**Crystals that contain chlorine: band gap and elastic constant C33**

The following 6 crystals that contain chlorine are listed with their band gap and elastic constant C33, as calculated with LDA in the program GPAW.

```
crystal    structure  band gap (eV)  C33 (GPa)
CsPbBr2Cl     P4/mmm           1.14         68
KAuCl4        I4/mcm           1.32         30
PbClF         P4/nmm           3.17         84
BaClF         P4/nmm           5.08         75
CaClF         P4/nmm           5.33         90
SrClF         P4/nmm           5.55         92
```

There is a tendency for a larger band gap to go with a higher elastic constant C33. The trend does not hold everywhere. Compared with CsPbBr2Cl, KAuCl4 has a larger band gap (1.32 eV against 1.14 eV), but its elastic constant C33 is lower (30 GPa against 68 GPa). Along CaClF 90 GPa, SrClF 92 GPa, BaClF 75 GPa, one element changes down a single group, and the elastic constant C33 goes up and down rather than in one direction. The elastic constant C33 ranges from 30 GPa for KAuCl4 to 92 GPa for SrClF.